I have now computed band gap, mean nearest-neighbour distance and density for 16 crystals that contain selenium with rVV10, running the unnamed code, and the results are collected in the following table.

```
crystal      structure  band gap (eV)  mean nearest-neighbour distance (Å)  density (g/cm³)
ZrSe2         fluorite            0.0                                2.878              5.6
GePbSe2         Pmn2_1            0.4                                2.854              6.5
AlInTe2Se          R3m            0.0                                2.833              5.5
MoSn3Se8         P-3m1            0.0                                2.728              5.9
ZrSe2             R-3m            0.3                                2.724              5.2
GePb3Se4          C2/m            0.0                                2.721              6.8
W2Te3Se          P-3m1            0.5                                2.708              9.1
Mo4Te5Se3           Pm            0.0                                2.698              7.0
Pb4TeSeSO           Pm            0.9                                2.681              7.5
Zr3Se2S4         P-3m1            0.5                                2.618              4.3
ZrTi2VSe8        P-3m1            0.0                                2.609              5.2
Re4Te3Se3S2       P3m1            0.0                                2.561              8.9
Zn3SnTeSe3          Pm            0.7                                2.556              5.1
Th2SeS5             Pm            1.4                                2.542              5.4
TaPtSe2S2         C2/m            0.0                                2.514              7.4
GaHgSeS          P-6m2            0.0                                2.508              5.7
```

The values of band gap do not follow the density in any obvious way. The 4 crystals that contain zirconium have a mean density of 5.1 g/cm³, while the others average 6.7 g/cm³. AlInTe2Se and Th2SeS5 have nearly the same density (5.5 g/cm³ and 5.4 g/cm³), yet their band gap differs clearly, at 0.0 eV against 1.4 eV.